This table covers 9 crystals of space group P-6m2. Its columns give the mean nearest-neighbour distance, formation energy and density. The numbers come from PBEsol calculations run in GPAW 26.7.0. The mean atomic mass was not computed by the program. It is simply worked out from the formula.

\begin{tabular}{lrrrr}
\hline
crystal & mean atomic mass (u) & mean nearest-neighbour distance (Å) & formation energy (eV/atom) & density (g/cm³) \\
\hline
Rb4PBr & 75.5 & 3.37 & -0.672 & 3.441 \\
Rb4PCl & 68.0 & 3.33 & -0.700 & 3.239 \\
Rb4PF & 65.3 & 3.28 & -0.808 & 3.357 \\
TaPt4Ge & 172.3 & 2.60 & -0.373 & 18.245 \\
ScAlSi & 33.3 & 2.57 & -0.494 & 3.185 \\
Na3LiS4 & 25.5 & 2.48 & -0.867 & 2.070 \\
Ni4HgGe & 84.7 & 2.41 & -0.016 & 11.180 \\
V2W3N5 & 72.3 & 2.12 & -0.767 & 12.697 \\
KCdHCO3 & 30.4 & 1.65 & -1.236 & 3.834 \\
\hline
\end{tabular}

The formation energy is highest for Ni4HgGe. Its value is -0.016 eV/atom. The formation energy is lowest for KCdHCO3. Its value is -1.236 eV/atom. There is a tendency in the table. Crystals with a higher mean atomic mass generally show a higher formation energy. It holds for most crystals, but not necessarily for all. Take V2W3N5 and ScAlSi as a counterexample. Their mean atomic mass values are 72.3 u and 33.3 u. Their formation energy values are -0.767 eV/atom and -0.494 eV/atom. So V2W3N5 has the higher mean atomic mass, but its formation energy is lower. Here one element moves down its group: Rb4PF -0.808 eV/atom, Rb4PCl -0.700 eV/atom, Rb4PBr -0.672 eV/atom. The formation energy becomes larger with every step.